This entry collects density and mean nearest-neighbour distance of 9 crystals that contain tantalum, each obtained with PBEsol in VASP.

```
crystal     structure  density (g/cm³)  mean nearest-neighbour distance (Å)
TaHgS2           R-3m            8.947                               2.6674
TaAl10Fe         P312            4.665                               2.6947
Ta3AlSi2C5         Cm            9.746                               1.9634
Zr3Ta3C4         P3m1           10.167                               2.2016
TaNbW2S8         Cmm2            6.482                               2.3631
TaRuN2            P-6           11.910                               2.0226
ZrTa2N3         P-3m1           12.588                               2.1987
TaVB2            Amm2           10.459                               2.0659
TiTaSi           Pnma            8.935                               2.5666
```

Among these crystals, the largest mean nearest-neighbour distance belongs to TaAl10Fe and the smallest mean nearest-neighbour distance to Ta3AlSi2C5. As a rule, though not strictly, the density falls as the mean nearest-neighbour distance rises in this table. Compare ZrTa2N3 with Ta3AlSi2C5: the mean nearest-neighbour distance is 2.1987 Å against 1.9634 Å, while the density is 12.588 g/cm³ against 9.746 g/cm³, so the density of ZrTa2N3 is higher despite its larger mean nearest-neighbour distance. A close mean nearest-neighbour distance, 2.6674 Å against 2.6947 Å, does not give TaHgS2 and TaAl10Fe a close density, which is 8.947 g/cm³ against 4.665 g/cm³.